# Computed net spin moments per atom for crystals that contain vanadium

For 11 crystals that contain vanadium, net spin moments per atom were calculated with r2SCAN, using the unnamed code. The results are tabulated below. Geometry came from a prior rVV10 relaxation. Unlike the other columns, mean atomic mass is fixed by the formula.

\begin{tabular}{lrr}
\hline
crystal & net moment per atom (μB) & mean atomic mass (u) \\
\hline
HfVPd3Te10 (Cm) & 0.084 & 122 \\
VSnTe4 (P2/m) & 0.233 & 113 \\
VMoTe3S (P3m1) & 0.165 & 94 \\
HfVPd3Se10 (Cm) & 0.061 & 89 \\
VRe3Se2S6 (P3m1) & 0.277 & 80 \\
VGe2BiS5 (P3m1) & 0.223 & 63 \\
V2Sn2TeSeS6 (P3m1) & 0.183 & 62 \\
Ti3VSe2S6 (P3m1) & 0.077 & 45 \\
VMoCl6 (P-31m) & 0.623 & 45 \\
VCl3 (R-3) & 0.000 & 39 \\
VFeP2S6 (C2) & 0.100 & 36 \\
\hline
\end{tabular}

Of all entries, VMoCl6 shows the largest net spin moment per atom (0.623 μB) and VCl3 the smallest (0.000 μB). Within these crystals, net spin moment per atom says little about mean atomic mass.